This table gives calculated values of the band gap and mean nearest-neighbour distance for 18 crystals that contain indium. The calculations used MS2 as implemented in VASP. The mean atomic mass requires no calculation beyond the formula, so it is not a computed result.

| crystal | structure | mean atomic mass (u) | band gap (eV) | mean nearest-neighbour distance (Å) |
|---|---|---|---|---|
| K2InBO4 | F-43m | 33.48 | 2.350 | 1.999 |
| AlInAs2 | R3m | 72.91 | 0.991 | 2.499 |
| In2Bi | antifluorite | 146.21 | 0.000 | 3.182 |
| In2Au | antifluorite | 142.20 | 0.000 | 2.822 |
| Sc2AlInO6 | R3 | 32.77 | 4.160 | 1.984 |
| Sc3AlInN5 | R3m | 34.67 | 1.203 | 2.208 |
| Al3InSb4 | P-43m | 85.35 | 1.192 | 2.696 |
| Sc3InB | Pm-3m | 52.10 | 0.000 | 2.536 |
| InN | zinc blende | 64.41 | 0.000 | 2.166 |
| In3Ni2 | P-3m1 | 92.37 | 0.000 | 2.611 |
| YScInN3 | Imm2 | 48.45 | 1.444 | 2.298 |
| In3PN2 | Cm | 67.24 | 0.000 | 2.237 |
| Sc3InN4 | Pm-3m | 38.21 | 0.658 | 2.274 |
| InP | WC type | 72.90 | 0.000 | 2.773 |
| In2SbAs | Cm | 106.58 | 0.000 | 2.688 |
| LaInPd2 | P6_3/mmc | 116.64 | 0.000 | 2.836 |
| InBP2 | P-4m2 | 46.89 | 0.229 | 2.218 |
| MgGaInO4 | R3m | 38.98 | 2.390 | 1.978 |

As a rule, the crystals with the larger mean nearest-neighbour distance are also those whose mean atomic mass is higher. Sc3InN4 and InN go against this tendency. The mean nearest-neighbour distance of Sc3InN4 is larger (2.274 Å against 2.166 Å), while its mean atomic mass is lower: 38.21 u against 64.41 u. Likewise, the mean atomic mass of InP is lower than that of In3Ni2 (72.90 u and 92.37 u), even though InP has a larger mean nearest-neighbour distance (2.773 Å and 2.611 Å).